**A table of effective hole mass, volume per atom and effective electron mass for crystals of four elements**

For this table we took 7 crystals of four elements and ran LDA calculations in CP2K to get their effective hole mass, volume per atom and effective electron mass. We did not compute the mean atomic mass. We just read it off the chemical formula.

```
crystal      structure  hole mass (mₑ)  volume per atom (Å³)  electron mass (mₑ)  mean atomic mass (u)
CdSnI3Br            Cm           0.846                34.874                 0.5                115.29
Rb2Sn2BrCl5       Cmmm           0.050                32.698                 0.1                 66.55
RbKSn2O3          R-3m           0.145                20.988                 0.2                 58.57
ScAlIn2N4         P3m1           0.589                13.623                 0.2                 44.70
ScAl2InO6        P-3m1           1.531                10.356                 0.5                 30.97
Mg2SiGeN4         P2_1           1.459                10.966                 0.3                 25.67
GaB2PN2           P3m1           0.380                 9.508                 0.4                 25.06
```

For volume per atom, the range ran from 9.508 Å³ for GaB2PN2 up to 34.874 Å³ for CdSnI3Br. Crystals whose volume per atom was larger usually had a mean atomic mass that was higher as well, with some exceptions. One exception was Mg2SiGeN4 against ScAl2InO6. Mg2SiGeN4 had the larger volume per atom (10.966 Å³ against 10.356 Å³), yet its mean atomic mass was lower, 25.67 u against 30.97 u. Volumes from LDA are usually a bit smaller than measured ones, and the densities correspondingly a bit too high.